The table covers 8 point defects in crystals that contain selenium. Their change in volume per atom and distance to the site's neighbours were obtained from calculations with r2SCAN in the unnamed plane-wave code.

```
crystal      crystal structure                      defect  change in volume (%)  mean distance to neighbours (Å)
Cd5SeS4                    R3m   N-doped, cell of 30 atoms                  -3.1                           2.1828
Cd3Hg2SeS4               I-4m2  Al-doped, cell of 30 atoms                  -0.5                           2.2862
Na3SbSeS3                  R3m  Sn-doped, cell of 32 atoms                  -1.0                           2.4303
MoSeO                    P2_13                    12.5% In                   3.5                           2.4326
Mg2Zn2HgSe5              I-4m2   P-doped, cell of 50 atoms                  -0.3                           2.4703
PdSe2                     Pa-3                    6.25% Sb                   1.0                           2.6321
GeSe2                    I-42d  Sn-doped, cell of 48 atoms                   0.0                           2.8208
TiSe                 NiAs type   I-doped, cell of 36 atoms                   1.9                           2.8393
```

The change in volume per atom ranges from -3.1 % for N-doped Cd5SeS4 to 3.5 % for MoSeO with 12.5% In. Where the change in volume per atom is larger, the distance to the site's neighbours is usually larger too. MoSeO with 12.5% In and Sn-doped GeSe2 do not follow this: MoSeO with 12.5% In has the larger change in volume per atom (3.5 % against 0.0 %), but its distance to the site's neighbours is smaller (2.4326 Å against 2.8208 Å). Splitting the table into the 3 crystals that contain sulfur and the rest gives mean changes in volume per atom of -1.5 % and 1.2 %.